Sheets that contain zirconium: minimum direct gap and layer spacing

We ran PBE+D3(BJ) calculations in the unnamed code on 10 sheets that contain zirconium, and what you see in the table are the resulting minimum direct gap and layer spacing.

```
crystal           form  minimum direct gap (eV)  layer spacing (Å)
ZrHf2TiS8     3 layers                     0.56              5.712
Zr3HfS8       2 layers                     1.01              5.749
ZrHfS4        3 layers                     1.00              5.750
Zr3Hf2S10     2 layers                     1.07              5.760
ZrSeS         2 layers                     0.43              5.950
ZrHf2Se4S2    2 layers                     0.56              6.012
Zr3HfSe8      2 layers                     0.30              6.058
Zr2HfSe6      2 layers                     1.13              6.073
Zr3TiSe8      2 layers                     0.45              7.703
Zr2TiSnN4Cl4  3 layers                     1.32              8.037
```

If you try to match layer spacing against minimum direct gap, nothing systematic comes out here. If you look at Zr3HfSe8 and Zr2HfSe6, the layer spacing is close, 6.058 Å versus 6.073 Å, but the minimum direct gap is 0.30 eV versus 1.13 eV, which is a clear difference. Take the 7 crystals that contain hafnium. Their mean layer spacing is 5.873 Å. For the remaining crystals it's 7.230 Å.